**Debye temperature, bulk modulus and minimum optical phonon frequency in a set of crystals of space group P3m1**

Listed below are 20 crystals of space group P3m1 together with their Debye temperature, bulk modulus and minimum optical phonon frequency, as obtained from calculations with PET-MAD-S 1.6 in UPET.

| crystal | elastic Debye temperature (K) | bulk modulus (GPa) | min. optical phonon at Γ (cm⁻¹) |
|---|---|---|---|
| NbVCN | 754.46 | 267.0 | 199 |
| HfTi2CN2 | 677.03 | 245.5 | 138 |
| ZrCuN2 | 485.32 | 204.2 | 111 |
| Al3GaIn2N6 | 596.29 | 179.2 | 63 |
| Al3SbAsP | 364.79 | 64.2 | 59 |
| CuAgIrRu | 347.27 | 184.0 | 58 |
| AlGa2SbP2 | 355.89 | 66.9 | 56 |
| Al2GaSbAs2 | 319.89 | 59.8 | 52 |
| Ta3NbC2 | 394.78 | 240.0 | 52 |
| Al4In2PN5 | 511.87 | 152.9 | 48 |
| La2Au2GePb | 177.40 | 67.0 | 41 |
| In3SbAsP | 228.39 | 53.1 | 38 |
| AlIn2Sb2P | 233.32 | 51.5 | 31 |
| Al2InBi3 | 191.26 | 42.2 | 30 |
| Mg4TeSeS2 | 280.04 | 48.1 | 27 |
| Cd4Te2SeS | 175.23 | 44.0 | 25 |
| Mg3Zn3Te5Se | 210.64 | 40.7 | 24 |
| AlGaIn4Sb6 | 211.43 | 44.9 | 23 |
| CdHg2Te2Se | 127.66 | 40.3 | 15 |
| MgCdHgTe3 | 133.72 | 37.2 | 14 |

Crystals with a higher minimum optical phonon frequency tend to have a higher bulk modulus as well, although the relation is not strict. Against this tendency, Al3SbAsP has a higher minimum optical phonon frequency than Ta3NbC2 (59 cm⁻¹ and 52 cm⁻¹) but a lower bulk modulus (64.2 GPa and 240.0 GPa). The minimum optical phonon frequency ranges from 14 cm⁻¹ for MgCdHgTe3 to 199 cm⁻¹ for NbVCN.